# Band gap and density across crystals of space group R3m

For 10 crystals of space group R3m the band gap and density were computed with PBE, using the unnamed code, and the results are listed below.

| crystal | band gap (eV) | density (g/cm³) |
|---|---|---|
| Li2HN | 2.56 | 1.421 |
| SiSn | 0.29 | 4.364 |
| Ga4As3P | 0.42 | 4.832 |
| SiGe3Sn3C | 0.00 | 5.330 |
| GeSn4C3 | 0.00 | 6.273 |
| HgPbTe2 | 0.24 | 6.468 |
| CdPbTeS | 0.33 | 7.191 |
| VCrCd2Pt2 | 0.00 | 9.835 |
| ZrHfCN | 0.00 | 9.899 |
| Zr2Hf2NbN5 | 0.00 | 9.959 |

Splitting the table helps here: the 3 crystals that contain nitrogen average 0.85 eV in band gap, the others 0.18 eV. On the whole, the band gap goes down as the density goes up: where the density is higher, the band gap is usually smaller. The trend does not hold everywhere. CdPbTeS has a higher density than SiGe3Sn3C (7.191 g/cm³ vs. 5.330 g/cm³), and still its band gap (0.33 eV) is larger than that of SiGe3Sn3C (0.00 eV).